**Results for crystals of space group Fm-3m: shortest interatomic distance and band gap**

Using the unnamed code with PBE, I calculated the shortest interatomic distance and band gap of 6 crystals of space group Fm-3m, as listed below.

| crystal | shortest distance (Å) | band gap (eV) |
|---|---|---|
| Mg2OsH6 | 1.70 | 3.3 |
| Be2C | 1.87 | 1.2 |
| Al2Au | 2.62 | 0.0 |
| CoSi2 | 2.32 | 0.0 |
| WGe2 | 2.65 | 0.0 |
| Cs2AgBiF6 | 2.28 | 2.8 |

Crystals with a larger band gap mostly had a smaller shortest interatomic distance. This did not hold for Cs2AgBiF6 compared with Be2C. With a larger band gap of 2.8 eV against 1.2 eV, Cs2AgBiF6 still had a larger shortest interatomic distance, 2.28 Å against 1.87 Å.